### Computed transverse speed of sound, minimum direct gap and shear modulus for crystals that contain sulfur

We calculated the transverse speed of sound, minimum direct gap and shear modulus of 15 crystals that contain sulfur with PBE, using the unnamed code, and collect the results here.

```
crystal,structure,transverse speed of sound (km/s),minimum direct gap (eV),shear modulus (GPa)
Li2S,P6_3/mmc,3.0,3.598,16.5
MgS2,R-3m,2.9,1.021,19.2
LuHS,P4/nmm,2.7,0.431,60.1
Ga2S3,Cc,2.6,1.678,22.4
Mg3ZnSe3S,R3m,2.4,2.181,18.9
Zn6Te2SeS3,P31m,2.4,0.665,26.6
MgAg2SiS4,Pmn2_1,2.2,1.581,17.5
Zn3Cd3TeSe3S2,P31m,2.0,0.853,19.5
InPS4,I-4,1.9,2.440,10.8
InAgS2,I-42d,1.8,0.328,16.1
TaAgS3,R3c,1.7,1.045,18.2
Ag3SI,R3,1.2,0.846,9.9
MgAu2SiS4,Pmn2_1,1.2,1.864,7.5
ScInTeS2,Imm2,1.2,1.662,4.8
Ag2S,Cmcm,1.2,0.901,8.4
```

Of all the crystals listed, LuHS has the highest shear modulus (60.1 GPa) and ScInTeS2 the lowest (4.8 GPa). There is a tendency for the shear modulus and the transverse speed of sound to rise together, so a higher shear modulus usually comes with a higher transverse speed of sound. The trend does not hold for Zn3Cd3TeSe3S2 and Li2S. With 19.5 GPa against 16.5 GPa, Zn3Cd3TeSe3S2 has the higher shear modulus, and still its transverse speed of sound, at 2.0 km/s, is lower than that of Li2S, at 3.0 km/s. The crystals MgS2 and Zn3Cd3TeSe3S2 have nearly the same shear modulus, 19.2 GPa and 19.5 GPa, but clearly different values of transverse speed of sound, 2.9 km/s and 2.0 km/s.